### Computed work function and density of states near the Fermi level for a set of films with (110) faces

The table contains 16 films with (110) faces. For each crystal it shows the work function and density of states near the Fermi level, calculated with PBE in GPAW. All structures had first been relaxed with PBEsol. The properties were then calculated with another method.

| crystal | crystal structure | film | work function (eV) | DOS within 0.2 eV of the Fermi level (states/eV per atom) |
|---|---|---|---|---|
| Au(110) | – | 13 Å, Au at the surface | 4.96 | 0.28 |
| FePt(110) | – | 8 Å, Fe at the surface | 4.94 | 1.09 |
| Fe3Co(110) | P4/mmm | 7.9 Å | 4.85 | 0.80 |
| Co3W2Si10(110) | – | 10 Å, W at the surface | 4.82 | 0.49 |
| W(110) | bcc | 13.4 Å | 4.81 | 0.61 |
| Al2NiRu(110) | P4/mmm | 8.4 Å | 4.79 | 0.54 |
| FeNi(110) | – | 10 Å, Fe at the surface | 4.64 | 0.85 |
| Rh(110) | fcc | 8.0 Å | 4.47 | 1.62 |
| ScTaAlGa(110) | Pmm2 | 9.4 Å | 4.30 | 0.77 |
| LiAuPt2(110) | – | 8 Å, Li at the surface | 4.19 | 0.51 |
| TaC(110) | – | 8 Å, Ta at the surface | 4.00 | 0.43 |
| Al(110) | fcc | 9.9 Å | 3.97 | 0.51 |
| In(110) | – | 10 Å, In at the surface | 3.69 | 0.47 |
| MgZrGaRu(110) | F-43m | 4.5 Å | 3.59 | 1.28 |
| ScAg(110) | – | 7 Å, Sc at the surface | 3.54 | 1.25 |
| Ti2CN(110) | P4/mmm | 10.6 Å | 3.42 | 0.31 |

Among these crystals, the work function ranges from 3.42 eV for Ti2CN(110) to 4.96 eV for Au(110). In this table, the work function and the density of states near the Fermi level show no clear relation. Compare Au(110) and FePt(110). Their work functions are close, 4.96 eV against 4.94 eV. Their densities of states near the Fermi level are not: 0.28 states/eV per atom against 1.09 states/eV per atom. Split the table in two groups. The 3 crystals that contain iron have a mean work function of 4.81 eV, and all others have a mean of 4.20 eV.